**Computed substitution energy, change in volume per atom and distance to the site's neighbours for a set of point defects in crystals that contain selenium**

Each of the 8 point defects in crystals that contain selenium in this table has its substitution energy, change in volume per atom and distance to the site's neighbours from a PET-OMat-S+D3(BJ) calculation run in UPET.

| crystal | crystal structure | defect | substitution energy (eV) | change in volume (%) | mean distance to neighbours (Å) |
|---|---|---|---|---|---|
| Ga4Se3S | P3m1 | P-doped, cell of 32 atoms | 1.353 | -1.25 | 2.32 |
| ZrHf2Se6 | C2/m | Te-doped, cell of 54 atoms | 0.834 | 0.60 | 2.86 |
| Ga2SeS | P3m1 | Ge-doped, cell of 32 atoms | 1.282 | 0.31 | 2.40 |
| TiSnSeS3 | P3m1 | Br-doped, cell of 24 atoms | -0.729 | 1.36 | 2.70 |
| WMoSe2S2 | P3m1 | As-doped, cell of 24 atoms | 1.659 | 0.31 | 2.55 |
| BiSe | P-3m1 | N-doped, cell of 36 atoms | 2.228 | -2.23 | 2.29 |
| Mg3Zn3SeS5 | P3m1 | Ga-doped, cell of 48 atoms | 0.862 | 0.07 | 2.35 |
| HfSn2SeS5 | P3m1 | P-doped, cell of 36 atoms | 1.673 | -0.33 | 2.59 |

N-doped BiSe has the smallest change in volume per atom in the set, -2.23 %, while that of Br-doped TiSnSeS3 is the largest, at 1.36 %. Crystals with a larger change in volume per atom tend to have a larger distance to the site's neighbours as well. The rule does not hold for every pair. Ge-doped Ga2SeS has a larger change in volume per atom than P-doped HfSn2SeS5 (0.31 % against -0.33 %), yet a smaller distance to the site's neighbours (2.40 Å against 2.59 Å).